# Table of minimum direct gap and electron affinity for films with (11-20) faces

Calculations with r2SCAN+rVV10 in VASP 6.6.1 were carried out for 10 films with (11-20) faces, and the resulting minimum direct gap and electron affinity are collected below. The crystal structures had been relaxed beforehand with PBE.

```
crystal            crystal structure                    film  minimum direct gap (eV)  electron affinity (eV)
BaCO3(11-20)                     R3m                  10.8 Å                    4.625                    0.87
GaAlN2(11-20)                      –  8 Å, Ga at the surface                    2.434                    3.52
Ge3Sn(11-20)                     R3m         4.2 Å, H-capped                    2.163                    3.31
MgZrN2(11-20)                   R-3m                   6.4 Å                    2.062                    2.17
AlGa2N3(11-20)                  P3m1                   8.0 Å                    2.002                    3.90
Al4InAs2P3(11-20)                R3m                   8.0 Å                    1.826                    4.18
SnPbSeS(11-20)                   R3m                   6.4 Å                    0.951                    3.96
InAlSb2(11-20)                   R3m                  11.4 Å                    0.947                    4.11
AlGaAsN(11-20)                   R3m                   5.3 Å                    0.832                    4.22
Bi(11-20)                       R-3m                   6.9 Å                    0.514                    4.35
```

On the whole, the electron affinity is smaller where the minimum direct gap is larger, although the tendency is not strict. One departure from this is found for GaAlN2(11-20) compared with MgZrN2(11-20). The minimum direct gap is larger for GaAlN2(11-20) (2.434 eV against 2.062 eV), but the electron affinity is larger (3.52 eV against 2.17 eV). For BaCO3(11-20), a minimum direct gap of 4.625 eV is obtained, the largest in the table. The smallest, 0.514 eV, is obtained for Bi(11-20).